### Computed work function and density of states near the Fermi level for films with (100) faces

We calculated the work function and density of states near the Fermi level of 19 films with (100) faces with PBE, using SIESTA 5.4.2, and collected the results in the table. All structures had first been relaxed with a separate method, PBEsol.

| crystal | crystal structure | film | work function (eV) | DOS within 0.2 eV of the Fermi level (states/eV per atom) |
|---|---|---|---|---|
| Ni3Ru(100) | Pmmn | 4.1 Å | 4.84 | 1.81 |
| CoRu3(100) | Imm2 | 4.0 Å | 4.09 | 1.38 |
| Zr3Ga2(100) | P4/mbm | 7.3 Å | 3.26 | 1.37 |
| HfTi3(100) | Imm2 | 7.5 Å | 2.63 | 1.11 |
| FeCo4(100) | C2/m | 10.7 Å | 4.23 | 0.96 |
| TaNb(100) | Cmmm | 9.8 Å | 2.98 | 0.88 |
| NiAs2(100) | Pnnm | 4.7 Å | 4.68 | 0.63 |
| NbAl3(100) | – | 8 Å, Al at the surface | 4.07 | 0.60 |
| TiSiGe(100) | Fdd2 | 3.7 Å | 3.73 | 0.59 |
| ZrTiSi2(100) | Pmn2_1 | 5.5 Å | 3.60 | 0.54 |
| BaPd2As2(100) | I4/mmm | 6.7 Å | 3.37 | 0.53 |
| CoNiIrSi6(100) | Imm2 | 3.8 Å | 4.57 | 0.53 |
| Al6In(100) | C2/m | 9.4 Å | 3.84 | 0.51 |
| NiPdGe(100) | P4/nmm | 5.4 Å | 4.43 | 0.50 |
| In2Hg(100) | I4/mmm | 6.8 Å | 3.83 | 0.50 |
| SrCu2Sb2(100) | P4/nmm | 4.5 Å | 3.67 | 0.40 |
| LaC2(100) | I4/mmm | 9.7 Å | 2.71 | 0.33 |
| CuAg2Sn(100) | P2_1/m | 14.6 Å | 4.17 | 0.28 |
| GeC3(100) | Imm2 | 4.2 Å | 4.88 | 0.21 |

- The highest density of states near the Fermi level in the table belongs to Ni3Ru(100) (1.81 states/eV per atom), the lowest to GeC3(100) (0.21 states/eV per atom).
- In this table, density of states near the Fermi level and work function show no clear relation.
- ZrTiSi2(100) and CoNiIrSi6(100) have nearly the same density of states near the Fermi level (0.54 states/eV per atom and 0.53 states/eV per atom), but their work function differs clearly: 3.60 eV against 4.57 eV.